# Table: electron affinity, surface energy and minimum direct gap of films with (010) faces

Calculated electron affinity, surface energy and minimum direct gap for 13 films with (010) faces are tabulated here. Method: PBE, program: GPAW 26.7.0.

| crystal | crystal structure | film | electron affinity (eV) | surface energy (J/m²) | minimum direct gap (eV) |
|---|---|---|---|---|---|
| SiGeN2O(010) | Cc | 8.6 Å | 4.31 | 1.738 | 2.3 |
| Sr2ZnWO6(010) | P2_1/c | 5.7 Å | 2.19 | 0.742 | 3.1 |
| TiO2(010) | Pbca | 4.6 Å | 4.73 | 0.610 | 3.4 |
| Al3SbAsP(010) | Imm2 | 4.1 Å | 3.66 | 0.540 | 1.4 |
| BaS2(010) | C2/c | 9.6 Å | 2.68 | 0.539 | 1.7 |
| AlIn4SbP4(010) | Cm | 4.2 Å | 3.64 | 0.440 | 1.7 |
| NbAlO4(010) | Cmmm | 9.9 Å | 5.60 | 0.371 | 1.5 |
| ZnCd2Te2S(010) | Cm | 6.6 Å | 3.80 | 0.329 | 1.7 |
| GaIn2Sb2As(010) | Cm | 4.5 Å | 3.76 | 0.326 | 1.5 |
| SnS(010) | Pnma | 8.1 Å | 4.02 | 0.322 | 1.2 |
| ZnCdHgTe3(010) | Imm2 | 11.4 Å | 4.16 | 0.185 | 0.9 |
| ZnBi(010) | Pbca | 8.1 Å | 4.06 | 0.121 | 0.6 |
| Pb5Se2S3(010) | Immm | 6.1 Å | 3.02 | 0.103 | 1.4 |

Where the surface energy is higher, the minimum direct gap is larger in most cases. Al3SbAsP(010) and ZnCd2Te2S(010) run against this: Al3SbAsP(010) has the higher surface energy (0.540 J/m² against 0.329 J/m²), yet its minimum direct gap is smaller, 1.4 eV against 1.7 eV. Mean surface energy: 0.865 J/m² for the 4 crystals that contain oxygen, 0.323 J/m² for the rest. Of all entries, SiGeN2O(010) has the highest surface energy at 1.738 J/m², while Pb5Se2S3(010) has the lowest at 0.103 J/m².